## Values of band gaps calculated for crystals of four elements

For 6 crystals of four elements, the band gaps were calculated with G0W0@PBE. The calculations were performed with VASP, and the results are collected in the table. The structures used here were obtained from a previous relaxation with rev-vdW-DF2. Mean atomic masses were obtained from the chemical formulas rather than from the calculations.

```
crystal    structure  band gap (eV)  mean atomic mass (u)
W3MoSe3S5         Pm            1.3                 87.06
AlInTeSe        P3m1            1.1                 87.09
NbReW2S8        Pmm2            1.1                 75.27
HfPtSe3S          Pm            0.9                107.09
Pb4TeSeS2         Pm            0.6                137.44
SnPbTeS       Pmn2_1            0.4                121.39
```

Of the crystals listed, W3MoSe3S5 has the largest band gap (1.3 eV) and SnPbTeS the smallest band gap (0.4 eV). Where the mean atomic mass is higher, the band gap is mostly smaller. An exception to this trend is W3MoSe3S5: its mean atomic mass is higher than that of NbReW2S8 (87.06 u vs 75.27 u), yet its band gap is larger (1.3 eV vs 1.1 eV).